Results for elemental crystals: estimated Vickers hardness and elastic constant C12

This table gives computed estimated Vickers hardness and elastic constant C12 for 6 elemental crystals. The calculations used PET-MAD-S 1.6 as implemented in UPET 0.3.1.

```
crystal  structure  estimated Vickers hardness (GPa)  C12 (GPa)
Sn         diamond                              2.88         30
Ge         diamond                              5.42         42
Ge        P4_32_12                              6.37         26
Si        P6_3/mmc                              8.38         54
C          diamond                             73.64        119
C         P6_3/mmc                             74.51         84
```

We observe a positive trend between the estimated Vickers hardness and the elastic constant C12. Exceptions may occur. The trend does not hold for Ge (P4_32_12) and Sn. Ge (P4_32_12) has an estimated Vickers hardness of 6.37 GPa, which is higher than the 2.88 GPa of Sn. Its elastic constant C12 of 26 GPa is still lower than the 30 GPa of Sn. C (diamond) has the highest elastic constant C12 in the table, at 119 GPa. Ge (P4_32_12) has the lowest, at 26 GPa.